## Defect formation energy, maximum shift of a host atom and density of states near the Fermi level computed for point defects in crystals that contain silicon

We used VASP with PBEsol to calculate the defect formation energy, maximum shift of a host atom and density of states near the Fermi level of 15 point defects in crystals that contain silicon, and the table summarizes what came out.

| crystal | crystal structure | defect | defect formation energy (eV) | max. shift of a host atom (Å) | DOS within 0.4 eV of the Fermi level (states/eV per atom) |
|---|---|---|---|---|---|
| W2Si3Ge | P2/m | Si-on-Ge antisite, cell of 24 atoms | -0.7 | 0.03 | 0.16 |
| Si3C | R-3m | Si vacancy (next to 1 C), cell of 31 atoms | -0.6 | 0.49 | 0.21 |
| SiSn | R3m | Si-on-Sn antisite (site 3 of 5), cell of 30 atoms | 0.1 | 0.22 | 0.11 |
| Si3Ge2C | P3m1 | C-on-Ge antisite (site 1 of 2), cell of 24 atoms | 0.4 | 0.32 | 0.14 |
| TaW3Si8 | P4/mmm | O interstitial, cell of 25 atoms | 0.5 | 0.21 | 0.19 |
| Ta2Si3C5 | R3m | C vacancy (site 2 of 5), cell of 39 atoms | 0.9 | 0.37 | 0.30 |
| Pt2Si3 | P6_3/mmc | Si vacancy (6-fold site), cell of 29 atoms | 1.2 | 0.06 | 0.31 |
| TiIrSi2 | Pmc2_1 | Ti vacancy, cell of 31 atoms | 1.4 | 0.21 | 0.54 |
| ZrHfTi2Si8 | C222 | Zr-on-Si antisite (next to 2 Hf, 5 Si, 2 Ti and 1 Zr), cell of 36 atoms | 1.5 | 0.19 | 0.41 |
| Hf2Si2PI | P4mm | Si-on-P antisite, cell of 24 atoms | 1.5 | 0.06 | 0.30 |
| Pt10Si2SnPb | Pmmm | Sn-on-Si antisite, cell of 28 atoms | 2.2 | 0.15 | 0.21 |
| TaSiC2 | P6_3mc | Si-on-C antisite (4-fold site), cell of 32 atoms | 2.6 | 0.73 | 0.35 |
| TaSiAs | P4/nmm | As vacancy, +1% biaxial strain in the (001) plane, cell of 23 atoms | 2.9 | 0.05 | 0.30 |
| ZrTiSi2 | Pmc2_1 | Zr vacancy, cell of 31 atoms | 3.8 | 0.17 | 0.47 |
| ZrTiSi4 | Amm2 | Zr interstitial, cell of 31 atoms | 5.2 | 3.94 | 0.42 |

The highest density of states near the Fermi level in the table belongs to the Ti vacancy in TiIrSi2, at 0.54 states/eV per atom, while the Si-on-Sn antisite in SiSn has the lowest, at 0.11 states/eV per atom. The density of states near the Fermi level and the defect formation energy broadly rise together: a higher density of states near the Fermi level usually comes with a higher defect formation energy. A counterexample is the Ti vacancy in TiIrSi2, whose density of states near the Fermi level (0.54 states/eV per atom) is higher than that of the As vacancy in TaSiAs (0.30 states/eV per atom) but whose defect formation energy (1.4 eV) is lower than the value for the As vacancy in TaSiAs (2.9 eV). Taken as a group, the 4 crystals that contain titanium average 0.46 states/eV per atom in density of states near the Fermi level, against 0.23 states/eV per atom for all other entries. Defect energies are given for neutral defects, with the pure elements as the source and sink of atoms.